Calculated net spin moment per atom and band gap on the k-point mesh for crystals of space group R32

For 13 crystals of space group R32 we have calculated the net spin moment per atom and band gap on the k-point mesh with r2SCAN, and the runs were done in VASP 6.6.1. The results are tabulated below. These runs used structures relaxed previously with PBE+U. Zero stands for any gap under 0.1 eV. The mean atomic mass given in the table is simply taken from the formula of each crystal. Calculations of this kind do not show whether all of these crystals can be made, and some exist only on paper.

\begin{tabular}{lrrr}
\hline
crystal & net moment per atom (μB) & mean atomic mass (u) & gap on the k-point mesh (eV) \\
\hline
BaNi2Bi2O7 & 0.00 & 65.4 & 1.4 \\
LuCr3B4O12 & 0.45 & 28.3 & 2.6 \\
ScMn3B4O12 & 0.60 & 22.2 & 0.0 \\
Mg6CrNi3O12 & 0.04 & 25.7 & 0.0 \\
Ba6Cr5O15 & 0.46 & 50.9 & 0.2 \\
CaCo2C2O7 & 0.00 & 24.5 & 1.3 \\
Ca7FePt2O12 & 0.18 & 41.8 & 0.5 \\
Ca6CrCo3O12 & 0.14 & 30.1 & 1.1 \\
Ca7NiIr2O12 & 0.00 & 41.6 & 0.0 \\
LaNi3B4O12 & 0.15 & 27.5 & 0.0 \\
LuFe3B4O12 & 0.25 & 28.9 & 1.6 \\
Sr7MnIr2O12 & 0.31 & 56.6 & 0.0 \\
Ca6FeCo3O12 & 0.23 & 30.2 & 1.2 \\
\hline
\end{tabular}

Sorting by mean atomic mass does not bring the net spin moment per atom into any recognisable order here. The 4 crystals that contain nickel have a mean net spin moment per atom of 0.05 μB, against 0.29 μB for the others.